### Linear thermal expansion coefficient at 300 K and mean nearest-neighbour distance for crystals with the Heusler structure

We calculated the linear thermal expansion coefficient at 300 K and mean nearest-neighbour distance of 8 crystals with the Heusler structure. The method was PBEsol, and the program was Quantum ESPRESSO. The results are in the table. The mean atomic mass in the table followed directly from each formula.

| crystal | linear thermal expansion at 300 K (×10⁻⁶/K) | mean nearest-neighbour distance (Å) | mean atomic mass (u) |
|---|---|---|---|
| YCu2Pb | 18 | 2.877 | 105.8 |
| Y2ZnHg | 12 | 3.120 | 110.9 |
| LiIn2Ru | 13 | 2.780 | 84.4 |
| HfGaNi2 | 12 | 2.598 | 91.4 |
| MgZnCu2 | 21 | 2.585 | 54.2 |
| RuWGe2 | 14 | 2.645 | 107.5 |
| LiGa2Ru | 12 | 2.590 | 61.9 |
| LiAl2Ru | 10 | 2.588 | 40.5 |

The linear thermal expansion coefficient at 300 K ranged from 10 ×10⁻⁶/K for LiAl2Ru to 21 ×10⁻⁶/K for MgZnCu2. Linear thermal expansion coefficient at 300 K and mean atomic mass showed no clear relation in this table.